Below are the change in volume per atom and distance to the site's neighbours for 14 antimony-doped crystals. All values come from GFN1-xTB calculations that I ran in tblite.

```
crystal     crystal structure                                                               defect  change in volume (%)  mean distance to neighbours (Å)
Al2Ga5As6P                R3m                                           Sb-doped, cell of 42 atoms                   1.2                             2.64
Ge3Sn                    P3m1                                           Sb-doped, cell of 36 atoms                   0.9                             2.68
C                     diamond  Sb-doped, +0.5% biaxial strain in the (111) plane, cell of 32 atoms                   6.7                             1.93
InP               zinc blende                                           Sb-doped, cell of 32 atoms                   1.2                             2.78
Si2Ge3Sn                 Imm2                                           Sb-doped, cell of 30 atoms                   0.0                             2.67
WMoSe3S                  P3m1                                           Sb-doped, cell of 36 atoms                   1.9                             2.67
Ge                   P6_3/mmc                                           Sb-doped, cell of 32 atoms                   0.8                             2.67
Nb3S4                  P6_3/m                                           Sb-doped, cell of 28 atoms                  -0.2                             2.74
BAs               zinc blende                                           Sb-doped, cell of 32 atoms                   1.4                             2.19
SiGe                     Pnma                                           Sb-doped, cell of 32 atoms                   0.7                             2.65
Si5Sn2                    R3m                                           Sb-doped, cell of 42 atoms                  -1.7                             2.60
Si2GeSn                  P3m1                                           Sb-doped, cell of 32 atoms                  -0.4                             2.65
SiGeSn                     Cm                                           Sb-doped, cell of 24 atoms                   0.1                             2.68
SiGe2Sn                   R3m                                           Sb-doped, cell of 32 atoms                   1.2                             2.68
```

No crystal in the table exceeds Sb-doped InP in distance to the site's neighbours (2.78 Å), and none falls below Sb-doped C (1.93 Å). Comparing change in volume per atom with distance to the site's neighbours across these crystals gives no recognisable trend.